## Band gap and effective hole mass for a set of crystals that contain phosphorus

For 8 crystals that contain phosphorus, the band gap and effective hole mass were calculated with WC in FLEUR MaX-R8.1 and collected in the table below. Relaxed structures were taken from prior PBE calculations.

| crystal | structure | band gap (eV) | hole mass (mₑ) |
|---|---|---|---|
| Ga5InAs3P3 | P3m1 | 0.34 | 0.08 |
| AlIn2AsP2 | P3m1 | 0.69 | 0.13 |
| Al2TlP3 | I-4m2 | 0.94 | 0.21 |
| Al2BAs2P | Imm2 | 0.49 | 0.25 |
| GaBP2 | R3m | 0.39 | 0.26 |
| Al4AsP3 | Amm2 | 1.23 | 0.30 |
| ZrCoP | half-Heusler | 1.28 | 1.23 |
| BaSr2AsP | P4mm | 1.05 | 2.86 |

At the two ends of the range of band gap stood ZrCoP with 1.28 eV and Ga5InAs3P3 with 0.34 eV. Where the band gap was larger, the effective hole mass was mostly larger too. Not every pair followed it. AlIn2AsP2 had a larger band gap than GaBP2 (0.69 eV against 0.39 eV), but an effective hole mass of 0.13 mₑ, which was smaller than the 0.26 mₑ of GaBP2.